This table gathers calculated values of static permittivity, refractive index, Debye temperature and volume per atom for 10 crystals that contain lead. The calculations used PBEsol and were run in VASP.

\begin{tabular}{lrrrrr}
\hline
crystal & structure & static relative permittivity & long-wavelength refractive index & elastic Debye temperature (K) & volume per atom (Å³) \\
\hline
Zn3PbSe2S2 & Cmm2 & 14 & 2.887 & 186.1 & 23.158 \\
Mg3PbSe2S2 & Cmmm & 62 & 2.881 & 329.4 & 21.146 \\
Ti2SnPbO6 & P4mm & 49 & 2.632 & 345.1 & 12.958 \\
La2TiPbO6 & R-3 & 77 & 2.523 & 330.8 & 14.731 \\
Zr2HfPb3O9 & P3m1 & 49 & 2.448 & 355.7 & 14.383 \\
Ta2PbO6 & P-31m & 33 & 2.281 & 315.5 & 14.399 \\
BaW2PbO8 & I-4 & 21 & 2.072 & 238.8 & 15.738 \\
CaPbCl4 & R-3m & 17 & 2.007 & 201.8 & 25.940 \\
CaPb3F8 & Pm-3m & 20 & 1.778 & 261.9 & 16.090 \\
Sr3PbF8 & Pm-3m & 10 & 1.597 & 320.7 & 16.250 \\
\hline
\end{tabular}

In this set, the Debye temperature spans 186.1 K (Zn3PbSe2S2) to 355.7 K (Zr2HfPb3O9). Crystals with a higher Debye temperature tend to have a smaller volume per atom. For Mg3PbSe2S2 and BaW2PbO8 the pattern is reversed: Mg3PbSe2S2 leads in Debye temperature (329.4 K against 238.8 K), yet its volume per atom is larger (21.146 Å³ against 15.738 Å³).